Each row is one of 8 films that contain tantalum, and the columns give its density of states near the Fermi level and work function as calculated with PBEsol using VASP 6.6.1.

| crystal | crystal structure | film | DOS within 0.2 eV of the Fermi level (states/eV per atom) | work function (eV) |
|---|---|---|---|---|
| Ta6Mo(001) | C2/m | 21.7 Å | 1.090 | 3.9 |
| TaW2Mo(010) | Cmm2 | 6.8 Å | 0.946 | 4.8 |
| TaWSi(010) | Ima2 | 6.0 Å | 0.918 | 4.2 |
| TaW(010) | Cmmm | 11.4 Å | 0.777 | 4.9 |
| TaNbCN(11-20) | P3m1 | 4.5 Å | 0.667 | 4.1 |
| Ta3MoC2(10-10) | – | 11 Å, Mo at the surface | 0.615 | 3.7 |
| TiTaVC3(110) | I4mm | 8.6 Å | 0.353 | 3.9 |
| Ta2MnB6(11-20) | – | 9 Å, Mn at the surface | 0.266 | 5.4 |

The highest density of states near the Fermi level in the table belongs to Ta6Mo(001) (1.090 states/eV per atom), the lowest to Ta2MnB6(11-20) (0.266 states/eV per atom). Knowing the density of states near the Fermi level of a crystal here tells you little about its work function. Averaged over the 3 crystals that contain molybdenum, the density of states near the Fermi level is 0.884 states/eV per atom. The remaining crystals average 0.596 states/eV per atom.